### Work function and density of states near the Fermi level for films that contain cobalt

The table holds calculated work function and density of states near the Fermi level. It covers 15 films that contain cobalt. The method is PBEsol, and the program is Quantum ESPRESSO.

| crystal | crystal structure | film | work function (eV) | DOS within 0.2 eV of the Fermi level (states/eV per atom) |
|---|---|---|---|---|
| Co2AuRe3B3(100) | – | 8 Å, Au at the surface | 5.38 | 0.651 |
| CoB(010) | – | 11 Å, B at the surface | 5.19 | 0.525 |
| AlCoCuIr(110) | – | 8 Å, Co at the surface | 5.08 | 1.016 |
| FeCo(010) | Cmmm | 8.0 Å | 5.07 | 0.886 |
| MnFeCo2(010) | – | 8 Å, Mn at the surface | 4.94 | 0.955 |
| TiCo3(111) | – | 8 Å, Co at the surface | 4.92 | 1.007 |
| Co3Mo2Si10(110) | – | 10 Å, Mo at the surface | 4.89 | 0.520 |
| CoNi2PtSi8(100) | – | 8 Å, Pt at the surface | 4.88 | 0.149 |
| Ti2AlCo3(110) | – | 12 Å, Al at the surface | 4.83 | 0.814 |
| VCo2MoSi2(100) | Pmn2_1 | 7.1 Å | 4.77 | 1.043 |
| CoAg(10-10) | NiAs type | 4.6 Å | 4.76 | 1.258 |
| Al3CoCu(11-20) | P3m1 | 8.1 Å | 4.70 | 0.483 |
| TiAlCo2(110) | P4/mmm | 8.3 Å | 4.59 | 0.451 |
| AlCo3Ru2(100) | – | 9 Å, Al at the surface | 4.46 | 1.178 |
| TaCo2(10-10) | P6_3/mmc | 12.2 Å | 4.41 | 1.367 |

The work function ranges from 4.41 eV for TaCo2(10-10) to 5.38 eV for Co2AuRe3B3(100). Knowing the density of states near the Fermi level of a crystal here says little about its work function.